# Distance to the site's neighbours, change in volume per atom and maximum gap near the Fermi level for a set of point defects in crystals that contain selenium

Listed here are the distance to the site's neighbours, change in volume per atom and maximum gap near the Fermi level of 14 point defects in crystals that contain selenium, as obtained from PBEsol calculations run in VASP 6.6.1.

| crystal | crystal structure | defect | mean distance to neighbours (Å) | change in volume (%) | max. gap near the Fermi level (eV) |
|---|---|---|---|---|---|
| K4TeSe | R-3m | 25% I | 3.6632 | 5.18 | 1.8 |
| MgSe | zinc blende | 6.25% I | 2.9821 | 2.94 | 2.4 |
| TiSn3Se2S6 | Cm | Br-doped, cell of 24 atoms | 2.8403 | 0.78 | 0.4 |
| In2CdSe4 | P-42m | Na-doped, +1% biaxial strain in the (001) plane, cell of 28 atoms | 2.7893 | 1.60 | 0.8 |
| Zn2TeSe | Pm | Br-doped, cell of 24 atoms | 2.6832 | 0.86 | 0.7 |
| Zn3Cd2Te2Se3 | R3m | Bi-doped, cell of 30 atoms | 2.6650 | 1.71 | 0.2 |
| Zn3CdSe2S2 | P3m1 | 8.33% In | 2.5908 | 2.87 | 0.5 |
| Mg2HgTe2Se | I-4m2 | Cu-doped, cell of 30 atoms | 2.5453 | −2.21 | 0.7 |
| ZnAl2Te2Se2 | C2 | 25% Si | 2.5413 | 0.05 | 0.5 |
| ZnCdSeS | Pmm2 | Ag-doped, cell of 32 atoms | 2.5192 | −0.86 | 0.8 |
| CdCu2SiSe4 | I-4 | 12.5% Mn | 2.4492 | 1.26 | 0.3 |
| Cd4Se3S | R3m | Ga-doped, cell of 32 atoms | 2.4384 | −0.33 | 0.2 |
| Bi2SeO2 | I4/mmm | 25% Pb | 2.4017 | 0.60 | 0.7 |
| CdSeO3 | Pnma | 8.33% N | 1.7547 | 0.77 | 2.2 |

The distance to the site's neighbours ranges from 1.7547 Å for CdSeO3 with 8.33% N to 3.6632 Å for K4TeSe with 25% I. On the whole, a larger change in volume per atom goes together with a larger distance to the site's neighbours in this table.

The tendency does not hold for CdSeO3 with 8.33% N and Cu-doped Mg2HgTe2Se. With 0.77 % against −2.21 %, CdSeO3 with 8.33% N has the larger change in volume per atom, but with 1.7547 Å against 2.5453 Å, its distance to the site's neighbours is smaller. Although Br-doped TiSn3Se2S6 and CdSeO3 with 8.33% N agree closely in change in volume per atom (0.78 %, 0.77 %), they differ clearly in distance to the site's neighbours (2.8403 Å, 1.7547 Å).